Calculated electron affinity and minimum direct gap for films with (111) faces that contain silicon

The table below lists the electron affinity and minimum direct gap of 9 films with (111) faces that contain silicon, all calculated with PBEsol in GPAW 26.7.0.

| crystal | crystal structure | film | electron affinity (eV) | minimum direct gap (eV) |
|---|---|---|---|---|
| Mg3BeSi2(111) | – | 15 Å, Be at the surface | 4.6 | 0.881 |
| Mg2Si(111) | – | 15 Å, Mg at the surface | 2.9 | 1.163 |
| Si3F(111) | – | 9 Å, H-capped, F at the surface | 5.8 | 1.269 |
| Si4F(111) | – | 13 Å, H-capped, F at the surface | 5.9 | 1.416 |
| Si3Br(111) | – | 9 Å, H-capped, Br at the surface | 4.5 | 1.418 |
| Si4Br(111) | – | 13 Å, H-capped, Br at the surface | 4.6 | 1.483 |
| Si4Cl(111) | – | 13 Å, H-capped, Cl at the surface | 4.9 | 1.522 |
| Si(111) | diamond | 12.6 Å, H-capped | 3.9 | 1.656 |
| Si3H(111) | – | 9 Å, H-capped, H at the surface | 3.8 | 1.748 |

We looked for a link between the electron affinity and the minimum direct gap in this table and found none that is clear. No crystal in the table exceeds Si3H(111) in minimum direct gap (1.748 eV), and none falls below Mg3BeSi2(111) (0.881 eV).